Here are volume per atom and density for 7 crystals that contain oxygen. None of these are measured. They were calculated with MACE-MPA-0 in MACE. Unlike the other columns, the mean atomic mass is not computed. The formula gives it.

| crystal | mean atomic mass (u) | volume per atom (Å³) | density (g/cm³) |
|---|---|---|---|
| Mg4As2O9 (P-3c1) | 26 | 10.195 | 4.2 |
| WC3O8 (C2) | 29 | 9.704 | 5.0 |
| ZrTiO4 (I4_1/amd) | 34 | 12.706 | 4.4 |
| Zr2GeSnO8 (Amm2) | 42 | 11.545 | 6.0 |
| ZrSnO4 (P-4m2) | 46 | 11.770 | 6.4 |
| ZrSnO4 (I-4m2) | 46 | 14.657 | 5.2 |
| AgO2 (Fd-3m) | 47 | 16.119 | 4.8 |

There is a tendency here. A larger volume per atom mostly means a higher mean atomic mass. The tendency does not hold for Mg4As2O9 and WC3O8. The volume per atom is 10.195 Å³ for Mg4As2O9 and 9.704 Å³ for WC3O8. The mean atomic mass is 26 u for Mg4As2O9 and 29 u for WC3O8, so lower for Mg4As2O9.